Here the work function and surface energy of 9 films that contain rhodium are shown. Each value was calculated in Quantum ESPRESSO, with PBEsol as the method.

```
crystal         crystal structure    film  work function (eV)  surface energy (J/m²)
TiRh2W(110)                P4/mmm   3.9 Å                 4.4                  2.597
AlNiCuRh(110)                Pmm2   8.6 Å                 5.0                  1.632
Al3CoRhRu(010)               Amm2   4.1 Å                 4.9                  2.555
RhPb2(101)                 I4/mcm   6.6 Å                 4.1                  0.734
CdRh2Sn(110)              Heusler   9.0 Å                 4.8                  1.241
RhPbBi(010)                  Ima2  10.1 Å                 4.0                  0.566
ScRh(110)               CsCl type   9.0 Å                 4.1                  1.785
AuRhPb4(100)                 I422  10.4 Å                 3.9                  0.529
Co2Rh2Ru(110)              I4/mmm   7.5 Å                 5.0                  2.882
```

In general, the surface energy tends to be higher where the work function is larger. This is a tendency, not a strict rule. The trend does not hold everywhere. Compared with TiRh2W(110), AlNiCuRh(110) has a larger work function (5.0 eV against 4.4 eV), but its surface energy is lower (1.632 J/m² against 2.597 J/m²).

For the 3 crystals that contain lead, the surface energy averages 0.610 J/m². The remaining crystals average 2.115 J/m². The highest surface energy in the table is found for Co2Rh2Ru(110) (2.882 J/m²), and the lowest surface energy for AuRhPb4(100) (0.529 J/m²).